## Table of outward shift of the neighbours, maximum shift of a host atom and defect formation energy, molybdenum vacancies in crystals that contain sulfur

The following table contains the outward shift of the neighbours, maximum shift of a host atom and defect formation energy of 10 molybdenum vacancies in crystals that contain sulfur. All values are calculated, using PET-OMat-S+D3(BJ) in UPET.

```json
[
  {"crystal": "WMoSe2S2", "crystal structure": "P3m1", "defect": "Mo vacancy (next to 6 Se), cell of 35 atoms", "mean outward shift of neighbours (Å)": -0.08, "max. shift of a host atom (Å)": 0.089, "defect formation energy (eV)": 4.7},
  {"crystal": "WMo3Se2S6", "crystal structure": "P3m1", "defect": "Mo vacancy (site 3 of 3), cell of 35 atoms", "mean outward shift of neighbours (Å)": -0.05, "max. shift of a host atom (Å)": 0.150, "defect formation energy (eV)": 5.4},
  {"crystal": "WMo3Se6S2", "crystal structure": "Cm", "defect": "Mo vacancy (site 3 of 3), cell of 23 atoms", "mean outward shift of neighbours (Å)": -0.05, "max. shift of a host atom (Å)": 0.242, "defect formation energy (eV)": 5.1},
  {"crystal": "Mo4TeSeS6", "crystal structure": "Cm", "defect": "Mo vacancy (site 4 of 4), cell of 23 atoms", "mean outward shift of neighbours (Å)": -0.05, "max. shift of a host atom (Å)": 0.358, "defect formation energy (eV)": 4.9},
  {"crystal": "Mo4SeS7", "crystal structure": "Pm", "defect": "Mo vacancy (site 2 of 4), cell of 23 atoms", "mean outward shift of neighbours (Å)": -0.04, "max. shift of a host atom (Å)": 0.181, "defect formation energy (eV)": 5.9},
  {"crystal": "WMoS4", "crystal structure": "P-6m2", "defect": "Mo vacancy, cell of 23 atoms", "mean outward shift of neighbours (Å)": -0.03, "max. shift of a host atom (Å)": 0.030, "defect formation energy (eV)": 6.6},
  {"crystal": "WMo3S8", "crystal structure": "Pmm2", "defect": "Mo vacancy (site 3 of 3), cell of 23 atoms", "mean outward shift of neighbours (Å)": -0.03, "max. shift of a host atom (Å)": 0.030, "defect formation energy (eV)": 6.7},
  {"crystal": "MoSeS", "crystal structure": "P-6m2", "defect": "Mo vacancy (next to 6 S), cell of 23 atoms", "mean outward shift of neighbours (Å)": -0.01, "max. shift of a host atom (Å)": 0.035, "defect formation energy (eV)": 6.5},
  {"crystal": "W2Mo2Se3S5", "crystal structure": "P3m1", "defect": "Mo vacancy (site 1 of 2), cell of 35 atoms", "mean outward shift of neighbours (Å)": 0.02, "max. shift of a host atom (Å)": 0.100, "defect formation energy (eV)": 6.2},
  {"crystal": "MoTeS", "crystal structure": "P-3m1", "defect": "Mo vacancy (next to 6 S), cell of 35 atoms", "mean outward shift of neighbours (Å)": 0.08, "max. shift of a host atom (Å)": 0.212, "defect formation energy (eV)": 5.5}
]
```

The highest defect formation energy in the table belongs to the Mo vacancy in WMo3S8, at 6.7 eV. The lowest belongs to the Mo vacancy in WMoSe2S2, at 4.7 eV. Crystals with a higher defect formation energy tend to have a smaller maximum shift of a host atom.

Comparing the Mo vacancy in MoTeS with the Mo vacancy in WMoSe2S2 gives a counterexample. The defect formation energy is higher for the Mo vacancy in MoTeS (5.5 eV against 4.7 eV), while the maximum shift of a host atom is larger (0.212 Å against 0.089 Å). The 7 crystals that contain selenium have a mean defect formation energy of 5.5 eV, the remaining ones a mean of 6.3 eV.

Only neutral defects are considered, and the pure elements serve as the reservoir for the atoms exchanged.